For 7 crystals of space group P6_3/mmc that contain platinum, the lattice parameter a and density of states near the Fermi level have been calculated with LDA, using SIESTA. The results are collected in the table below.

| crystal | a (Å) | DOS within 0.2 eV of the Fermi level (states/eV per atom) |
|---|---|---|
| Mg2PtPb | 4.7049 | 0.2 |
| Mg2HgPt | 4.6154 | 0.4 |
| Mg2CdPt | 4.6010 | 0.5 |
| LiMg2Pt | 4.3901 | 0.4 |
| Mg2PtSi | 4.2564 | 0.2 |
| SrPtAs | 4.2404 | 0.7 |
| Li2Pt | 4.1903 | 0.2 |

At the upper end of the range, Mg2PtPb reaches a lattice parameter a of 4.7049 Å. At the lower end stands Li2Pt, with 4.1903 Å. For these crystals, lattice parameter a and density of states near the Fermi level appear to vary independently of each other. For Mg2PtSi and SrPtAs, the lattice parameters a agree closely, at 4.2564 Å and 4.2404 Å, whereas the densities of states near the Fermi level, 0.2 states/eV per atom and 0.7 states/eV per atom, are clearly distinct.